# Crystals of space group I4mm and their calculated band gap, volume per atom and density

The following table reports the band gap, volume per atom and density of 9 crystals of space group I4mm. All values were computed at the PBEsol level with the unnamed code.

```
crystal  band gap (eV)  volume per atom (Å³)  density (g/cm³)
HCl               5.05                  20.3              1.5
KBr               4.34                  35.1              2.8
MgS               2.73                  17.4              2.7
CaSe              1.88                  25.3              3.9
BaTe              1.49                  41.8              5.3
GaN               0.21                   9.8              7.1
InP               0.00                  20.3              6.0
ZrAgAu            0.00                  18.3             12.0
Sn3Se             0.00                  24.5              7.4
```

The data indicate an inverse tendency: where the density is higher, the band gap is mostly smaller. An exception is KBr: its density (2.8 g/cm³) is higher than that of MgS (2.7 g/cm³), yet its band gap (4.34 eV) is larger than that of MgS (2.73 eV).